# Point defects in crystals that contain copper and their calculated distance to the site's neighbours and change in volume per atom

The distance to the site's neighbours and change in volume per atom of 11 point defects in crystals that contain copper were calculated with LDA, using CP2K, and are collected in the table.

| crystal | crystal structure | defect | mean distance to neighbours (Å) | change in volume (%) |
|---|---|---|---|---|
| Cu3Sn | Pmmn | 16.7% Ag | 2.79 | 5.6 |
| ZnCu2GeSe4 | I-42m | 12.5% Pb | 2.80 | 5.0 |
| Ca3Cu8 | Im-3m | 6.25% Cd | 2.56 | 3.3 |
| CuSbS2 | Pnma | 6.25% I | 2.62 | 3.1 |
| NiCuSb2 | P-3m1 | 16.7% Al | 2.69 | 2.7 |
| MgCuPI | Pmm2 | 12.5% Te | 2.66 | 2.2 |
| TiAl2NiCu4 | Pmmm | 25% Ge, +1% biaxial strain in the (010) plane | 2.65 | 0.6 |
| Cu3TeS3Cl | R3m | Se-doped, cell of 32 atoms | 2.36 | 0.2 |
| ZnCu2SiTe4 | I-42m | Sn-doped, cell of 32 atoms | 2.55 | −0.1 |
| InCuSe2 | I-42d | 25% Cd | 2.60 | −0.6 |
| CuInS2 | I-42d | 25% Ga | 2.31 | −3.1 |

With 2.80 Å, ZnCu2GeSe4 with 12.5% Pb shows the largest distance to the site's neighbours of the crystals listed, whereas CuInS2 with 25% Ga shows the smallest distance to the site's neighbours, 2.31 Å. The data show a tendency for the change in volume per atom to be larger in crystals whose distance to the site's neighbours is larger. MgCuPI with 12.5% Te and Ca3Cu8 with 6.25% Cd run counter to this trend. The distance to the site's neighbours is 2.66 Å for MgCuPI with 12.5% Te and 2.56 Å for Ca3Cu8 with 6.25% Cd, whereas the change in volume per atom is 2.2 % and 3.3 %, so that the change in volume per atom of MgCuPI with 12.5% Te is smaller despite its larger distance to the site's neighbours. InCuSe2 with 25% Cd and Se-doped Cu3TeS3Cl do not follow the tendency either. The distance to the site's neighbours of InCuSe2 with 25% Cd (2.60 Å) is larger than that of Se-doped Cu3TeS3Cl (2.36 Å), and the change in volume per atom of InCuSe2 with 25% Cd (−0.6 %) is nevertheless smaller than that of Se-doped Cu3TeS3Cl (0.2 %). A mean distance to the site's neighbours of 2.43 Å is found for the 3 crystals that contain sulfur, against 2.66 Å for the rest.